Calculated density of states near the Fermi level and density of crystals that contain nitrogen

Below are the density of states near the Fermi level and density of 17 crystals that contain nitrogen. They were calculated with HSE06. The program was the unnamed code. The mean atomic mass is not a result of the calculations. It follows from the formula of each crystal.

| crystal | mean atomic mass (u) | DOS within 0.2 eV of the Fermi level (states/eV per atom) | density (g/cm³) |
|---|---|---|---|
| Sc3InN (Pm-3m) | 52.74 | 0.402 | 4.973 |
| Ti2N (rutile) | 36.58 | 0.340 | 5.033 |
| TiVN (P4/nmm) | 37.61 | 0.316 | 5.783 |
| Ga3AsN2 (I-4m2) | 52.02 | 0.053 | 5.930 |
| Y3InN (Pm-3m) | 79.11 | 0.352 | 5.932 |
| BaPbNCl (Pmm2) | 98.50 | 0.169 | 5.961 |
| In3AsN2 (I-4m2) | 74.57 | 0.109 | 6.490 |
| Zr2N (Pnnm) | 65.48 | 0.350 | 6.826 |
| Ti4ZnPbN2 (P-6m2) | 61.51 | 0.449 | 7.332 |
| TaNb3CN3 (P3m1) | 64.21 | 0.236 | 8.137 |
| NbMoN2 (P-6m2) | 54.22 | 0.377 | 8.784 |
| Er3InN (Pm-3m) | 126.12 | 0.339 | 9.749 |
| Hf4C3N (Pm-3m) | 95.50 | 0.129 | 12.935 |
| Hf2N (Pnnm) | 123.66 | 0.305 | 13.369 |
| HfN (NiAs type) | 96.25 | 0.203 | 13.801 |
| HfN (rock salt) | 96.25 | 0.262 | 13.834 |
| TaN (rock salt) | 97.48 | 0.318 | 15.405 |

The density of states near the Fermi level does not follow the mean atomic mass in any clear way here. Consider the 3 crystals that contain titanium. Their density of states near the Fermi level has a mean of 0.368 states/eV per atom. The other crystals have a mean density of states near the Fermi level of 0.257 states/eV per atom. No crystal in the table has a density of states near the Fermi level above that of Ti4ZnPbN2, which is 0.449 states/eV per atom. None has a density of states near the Fermi level below that of Ga3AsN2, which is 0.053 states/eV per atom. In mean atomic mass, Sc3InN and Ga3AsN2 hardly differ (52.74 u and 52.02 u). In density of states near the Fermi level they differ clearly (0.402 states/eV per atom and 0.053 states/eV per atom).